The table below summarises the gap between filled and empty levels and distance to the site's neighbours of 12 carbon-doped crystals that contain silicon. All values were obtained from r2SCAN calculations performed in VASP.

| crystal | crystal structure | defect | gap between filled and empty levels (eV) | mean distance to neighbours (Å) |
|---|---|---|---|---|
| SiGe7 | Amm2 | C-doped, cell of 32 atoms | 0.00 | 2.0891 |
| Si5Ge6Sn | Pm | C-doped, cell of 24 atoms | 0.00 | 2.0631 |
| Si13Ge3 | R3m | C-doped, cell of 32 atoms | 0.23 | 2.0626 |
| Si3Ge | Imm2 | C-doped, cell of 32 atoms | 0.00 | 2.0472 |
| SiGe | wurtzite | C-doped, cell of 48 atoms | 0.59 | 2.0077 |
| Si5Ge2 | Imm2 | C-doped, cell of 28 atoms | 0.21 | 2.0072 |
| Si | C2/m | C-doped, cell of 32 atoms | 0.50 | 1.9870 |
| SiGe5N8 | Pm | C-doped, cell of 28 atoms | 1.35 | 1.8768 |
| Si3Ge3N8 | R3 | C-doped, cell of 28 atoms | 1.64 | 1.8690 |
| Si2SnN4 | Cc | C-doped, cell of 28 atoms | 1.56 | 1.8427 |
| Zn4Si3GeN8 | P1 | C-doped, cell of 32 atoms | 1.02 | 1.8269 |
| SiO2 | P4_12_12 | C-doped, cell of 48 atoms | 6.31 | 1.3940 |

In broad terms, the gap between filled and empty levels tends to be smaller where the distance to the site's neighbours is larger. One exception is C-doped Si3Ge3N8 relative to C-doped Zn4Si3GeN8. The distance to the site's neighbours is 1.8690 Å for C-doped Si3Ge3N8 and 1.8269 Å for C-doped Zn4Si3GeN8, but the gap between filled and empty levels of C-doped Si3Ge3N8, 1.64 eV, is larger than the 1.02 eV of C-doped Zn4Si3GeN8.